The band gaps given here for 15 crystals that contain tellurium were obtained by calculation, using rSCAN as implemented in GPAW. All crystal structures in this set come from an earlier relaxation with PBEsol. Please keep in mind that the mean atomic mass follows from the formula alone and did not come out of the calculations.

| crystal | mean atomic mass (u) | band gap (eV) |
|---|---|---|
| BaLiTeF (P4/nmm) | 73 | 3.0 |
| TaCu3Te4 (P-43m) | 110 | 1.2 |
| Ba2ZnTeO6 (Fm-3m) | 56 | 1.4 |
| MnIn2SnTe4 (I-42m) | 114 | 0.0 |
| Ca4Te3Se (P-4m2) | 78 | 2.9 |
| AlAgTe2 (I-42d) | 98 | 1.7 |
| Cd4Te3Se (P-4m2) | 114 | 1.1 |
| SnPbTeSe (P4/mmm) | 133 | 0.0 |
| CdTe (wurtzite) | 120 | 1.3 |
| Mg4TeSe3 (P-43m) | 58 | 2.7 |
| ZnSnTe2 (R-3m) | 110 | 0.0 |
| MgCdTe2 (I-42d) | 98 | 2.1 |
| MgNiTe4 (P2_1/c) | 99 | 0.0 |
| PbTe (CsCl type) | 167 | 0.0 |
| AlCuTe2 (P3m1) | 86 | 0.0 |

Although AlAgTe2 and MgNiTe4 are almost equal in mean atomic mass (98 u against 99 u), the band gap of AlAgTe2 is 1.7 eV and that of MgNiTe4 is 0.0 eV. In most cases, a crystal whose mean atomic mass is higher has a band gap that is smaller, although there are exceptions. CdTe and AlCuTe2 go against this tendency. The mean atomic mass of CdTe (120 u) is higher than that of AlCuTe2 (86 u), yet its band gap (1.3 eV) is larger than the band gap of AlCuTe2 (0.0 eV). Averaged over the 3 crystals that contain tin, the band gap is 0.0 eV. For the remaining crystals the mean is 1.4 eV.